Point defects in crystals that contain gallium: change in volume per atom, distance to the site's neighbours and substitution energy

The table lists the change in volume per atom, distance to the site's neighbours and substitution energy of 9 point defects in crystals that contain gallium, calculated with PET-OMAD-S in UPET 0.3.1.

```
crystal,crystal structure,defect,change in volume (%),mean distance to neighbours (Å),substitution energy (eV)
Ga2PN,P3m1,"Te-doped, cell of 36 atoms",2.67,2.53,1.2
AlGa3SbAs3,P3m1,"Sn-doped, cell of 32 atoms",1.57,2.63,0.7
AlGa3P4,P-42m,"As-doped, +2.4% biaxial strain in the (001) plane, cell of 32 atoms",0.50,2.45,0.2
GaNiPdAs,Pmn2_1,"Pt-doped, cell of 32 atoms",0.19,2.67,0.0
AlGa2As3,C222,"Si-doped, cell of 24 atoms",0.18,2.40,1.4
GaP,R3m,"Zn-doped, +1.6% biaxial strain in the (111) plane, cell of 32 atoms",-0.07,2.38,0.7
GaCuSe2,P-4m2,"Si-doped, cell of 32 atoms",-0.19,2.35,1.2
Ba5Ga5Sn,P-6m2,"Y-doped, cell of 33 atoms",-2.33,3.40,0.1
AlGa5P6,C222,"C-doped, cell of 24 atoms",-3.89,2.03,2.6
```

Among the crystals listed, Y-doped Ba5Ga5Sn has the largest distance to the site's neighbours (3.40 Å) and C-doped AlGa5P6 the smallest (2.03 Å). The table shows substitution energy and distance to the site's neighbours moving in opposite directions: where the substitution energy is higher, the distance to the site's neighbours is mostly smaller. The tendency does not hold for Te-doped Ga2PN compared with Zn-doped GaP. Although the substitution energy of Te-doped Ga2PN is higher, 1.2 eV as opposed to 0.7 eV, its distance to the site's neighbours of 2.53 Å is larger than the 2.38 Å of Zn-doped GaP. A mean distance to the site's neighbours of 2.35 Å is found for the 4 entries that contain phosphorus, as against 2.69 Å for the others.

The defect energies refer to neutral defects and to atoms exchanged with the pure elements.